### Crystals that contain platinum compared by densities of states near the Fermi level

For this exercise we calculated the densities of states near the Fermi level of 17 crystals that contain platinum with PBEsol, using SIESTA 5.4.2, and collected the results in the table. The mean atomic mass is included for comparison. It is taken from the formula and does not depend on the calculations.

| crystal | structure | DOS within 0.2 eV of the Fermi level (states/eV per atom) | mean atomic mass (u) |
|---|---|---|---|
| Al4Co2NiPt | P4/mmm | 0.43 | 59.9 |
| Al4Co2CuPt | P1 | 0.70 | 60.6 |
| Ni2Pt2SiGe3 | Pm | 0.35 | 94.2 |
| Hf2CoPt2Si4 | Imm2 | 0.52 | 102.0 |
| Mn3Pt2Mo3 | P-6m2 | 0.96 | 105.4 |
| CoPt3Si2Ge2 | Pm | 0.29 | 105.7 |
| Ta3PtSi4 | Pm | 0.50 | 106.3 |
| MnFe2Ni2Pt3 | Cmmm | 0.89 | 108.7 |
| Mn2Ni3Pt3 | Pmmm | 0.96 | 108.9 |
| Fe2CoNi2Pt3 | Cmmm | 0.65 | 109.2 |
| AlPt | P4/mmm | 0.33 | 111.0 |
| MnPt | P4/mmm | 0.43 | 125.0 |
| CoNiPt2 | P3m1 | 1.16 | 126.9 |
| Ga2In3Pt3 | Pmm2 | 0.33 | 133.6 |
| NbPt | R-3m | 0.77 | 144.0 |
| CuPt3 | Cmmm | 0.82 | 162.2 |
| LaPt2 | cubic Laves | 0.38 | 176.4 |

Sorting the crystals by density of states near the Fermi level does not bring any order into the mean atomic mass. Of the crystals in the table, CoNiPt2 has the highest density of states near the Fermi level, 1.16 states/eV per atom, and CoPt3Si2Ge2 has the lowest, 0.29 states/eV per atom.

A calculation like this cannot show that a crystal can be made, and some of the crystals listed have so far existed only on paper.